# Crystals that contain germanium: calculated volume per atom and band gap

For 14 crystals that contain germanium, the volume per atom and band gap were calculated with r2SCAN+D3(BJ), using the unnamed code, and are summarised in the table.

```
crystal             volume per atom (Å³)  band gap (eV)
SiGe3O8 (P3m1)                    19.604           4.36
Ba2GeO4 (I4/mmm)                  14.680           3.20
GeAsSe (Pnna)                     25.683           1.91
Ge2SeS3 (C2)                      24.310           2.46
Ag2HgGeSe4 (I-42m)                26.121           0.00
Ba2SiGeN4 (I-4)                   14.921           2.81
V3GeS8 (Immm)                     18.236           0.00
GeH9C3Cl (P2_1/m)                 11.009           6.01
TiGe2 (Immm)                      15.660           0.00
Ge3N4 (P6_3/m)                    12.241           2.75
Hf2SiGeO8 (I-4m2)                 11.131           5.74
Li4MgZnSiGeO8 (Pm)                10.225           4.57
HfGe2N4 (I-42d)                   11.504           3.16
GeSnS4 (I4_1/a)                   24.118           1.42
```

Crystals with a larger band gap tend to have a smaller volume per atom, though not without exceptions. One departure from this is found for SiGe3O8 compared with Ge3N4. The band gap is larger for SiGe3O8 (4.36 eV against 2.75 eV), but the volume per atom is larger (19.604 Å³ against 12.241 Å³). Likewise, the tendency is not followed by Ge2SeS3 and TiGe2. A larger band gap is found for Ge2SeS3 than for TiGe2 (2.46 eV and 0.00 eV, respectively), while the volume per atom of Ge2SeS3, at 24.310 Å³, is larger than that of TiGe2, at 15.660 Å³. If the table is divided, the 3 crystals that contain selenium give a mean volume per atom of 25.371 Å³, and the others give 14.848 Å³. The volume per atom is largest for Ag2HgGeSe4, with 26.121 Å³, and smallest for Li4MgZnSiGeO8, with 10.225 Å³.